Calculated densities of states near the Fermi level for crystals of space group Pmm2

I ran PBEsol calculations in GPAW for 9 crystals of space group Pmm2. The table gives their densities of states near the Fermi level. The crystal structures had been relaxed beforehand with rev-vdW-DF2, a different method from the one used here. Mean atomic mass needs no calculation here. The formula alone gives it.

| crystal | DOS within 0.2 eV of the Fermi level (states/eV per atom) | mean atomic mass (u) |
|---|---|---|
| SiSnC2 | 0.3 | 43 |
| CoSbSO2 | 0.4 | 49 |
| FeNiAsCl | 1.0 | 56 |
| HfSiC2 | 0.4 | 58 |
| TaSiC2 | 0.4 | 58 |
| Zn4Se3S | 0.2 | 66 |
| CoBiSO2 | 0.5 | 66 |
| FePdAsCl | 0.9 | 68 |
| Cd2Sn2Te3Se | 0.2 | 116 |

I see no clear relation between density of states near the Fermi level and mean atomic mass in this table.

Not all of these crystals are known to be makeable. Calculations of this kind cannot settle that. Some exist only on paper.